Maximum gap near the Fermi level and maximum atomic spin moment of point defects in crystals that contain nickel

Below are the maximum gap near the Fermi level and maximum atomic spin moment of 10 point defects in crystals that contain nickel, all calculated in GPAW 26.7.0 at the PBE level.

```
crystal    crystal structure                                     defect  max. gap near the Fermi level (eV)  max. spin moment of an atom (μB)
MnNiCl4                 Cmmm                 Li-doped, cell of 24 atoms                                0.20                               4.1
AlNi2SbO6                 R3               Al vacancy, cell of 39 atoms                                0.40                               1.5
RbNiCl3             P6_3/mmc               Cl vacancy, cell of 29 atoms                                0.52                               1.5
NiN2O6                  Pa-3                N vacancy, cell of 35 atoms                                0.55                               1.6
CoNiF4                  Cmmm        Co-on-Ni antisite, cell of 24 atoms                                0.55                               2.6
MgNiO2                  R-3m               Mg vacancy, cell of 27 atoms                                0.68                               1.6
Li6NiCl8               Fm-3m                                   8.33% Zn                                0.96                               1.2
NiCO3                   R-3c                O vacancy, cell of 29 atoms                                0.96                               1.6
NiH2SO5                 C2/c         S-on-Ni antisite, cell of 36 atoms                                1.07                               1.7
KNiP3O9                   R3  O vacancy (site 3 of 3), cell of 27 atoms                                2.07                               1.7
```

In this table, maximum atomic spin moment and maximum gap near the Fermi level show no clear relation. At the extremes of maximum atomic spin moment stand Li-doped MnNiCl4 with 4.1 μB and Li6NiCl8 with 8.33% Zn with 1.2 μB.